This table lists 9 nickel-doped crystals. For each one it gives the distance to the site's neighbours and change in volume per atom. All values were calculated with PBEsol in the unnamed code.

| crystal | crystal structure | defect | mean distance to neighbours (Å) | change in volume (%) |
|---|---|---|---|---|
| CuPN2 | I-42d | Ni-doped, cell of 64 atoms | 2.037 | -0.118 |
| LiNbO3 | R-3 | Ni-doped, cell of 40 atoms | 2.116 | -0.845 |
| Si | Cmcm | Ni-doped, cell of 36 atoms | 2.251 | -1.127 |
| CdS | wurtzite | Ni-doped, cell of 36 atoms | 2.255 | -2.139 |
| InCuSe2 | I-42d | Ni-doped, cell of 32 atoms | 2.318 | -0.432 |
| Ti3WSi8 | Amm2 | Ni-doped, cell of 36 atoms | 2.477 | -0.789 |
| FeSb3 | Im-3 | Ni-doped, cell of 32 atoms | 2.544 | -0.147 |
| AuSn | NiAs type | Ni-doped, cell of 32 atoms | 2.689 | -2.086 |
| LuPd3 | Cu3Au type | Ni-doped, cell of 32 atoms | 2.805 | -0.682 |

In this set of crystals, the change in volume per atom and the distance to the site's neighbours don't show a clear connection. Which crystal has the largest change in volume per atom? That's Ni-doped CuPN2, at -0.118 %. The smallest belongs to Ni-doped CdS, at -2.139 %.